Calculated density, volume per atom, density of states near the Fermi level and maximum atomic spin moment of crystals that contain iron

Calculations with AM05, run in SIESTA, supplied the density, volume per atom, density of states near the Fermi level and maximum atomic spin moment of the 15 crystals that contain iron collected in the table below.

\begin{tabular}{lrrrr}
\hline
crystal & density (g/cm³) & volume per atom (Å³) & DOS within 0.2 eV of the Fermi level (states/eV per atom) & max. spin moment of an atom (μB) \\
\hline
FeF2 (rutile) & 4.3 & 12.0 & 0.8 & 3.7 \\
Ti2FeRuO6 (R3) & 5.7 & 10.2 & 0.6 & 3.5 \\
FeBr2 (rutile) & 5.0 & 24.0 & 1.3 & 3.5 \\
FeNi (CsCl type) & 8.6 & 11.0 & 1.6 & 2.7 \\
FeRuBi2O6 (C2/m) & 9.2 & 12.1 & 0.6 & 3.2 \\
VFe (CsCl type) & 7.7 & 11.5 & 1.3 & 0.9 \\
Fe3Pt (Cu3Au type) & 12.2 & 12.3 & 1.1 & 2.5 \\
FeNi2 (cubic Laves) & 8.6 & 11.1 & 1.3 & 2.8 \\
Sr2CrFeSe6 (Fm-3m) & 5.4 & 23.2 & 0.9 & 3.0 \\
FeCl2 (rutile) & 3.5 & 19.9 & 1.2 & 3.6 \\
Fe4Co3Pd (P4/mmm) & 9.1 & 11.5 & 0.7 & 2.8 \\
Fe2Ni (I4/mmm) & 8.7 & 10.8 & 0.8 & 2.4 \\
Fe3Au (Cu3Au type) & 11.9 & 12.8 & 1.0 & 2.6 \\
Fe4Co3Ni (P4/mmm) & 8.7 & 11.0 & 1.0 & 2.7 \\
K2FeCuBr6 (P4/mmm) & 4.1 & 27.6 & 0.6 & 3.5 \\
\hline
\end{tabular}

- As a rule, crystals with a higher density here have a smaller maximum atomic spin moment, though the pattern is not without exceptions.
- The comparison between FeRuBi2O6 and VFe breaks the pattern. The density is 9.2 g/cm³ for FeRuBi2O6 and 7.7 g/cm³ for VFe, but the maximum atomic spin moment of FeRuBi2O6, 3.2 μB, is larger than the 0.9 μB found for VFe.
- The series FeF2 3.7 μB, FeCl2 3.6 μB, FeBr2 3.5 μB shows how the maximum atomic spin moment decreases step by step as one element is swapped for its heavier group neighbours.
- Of all the crystals listed, FeF2 has the largest maximum atomic spin moment, namely 3.7 μB, and VFe the smallest, namely 0.9 μB.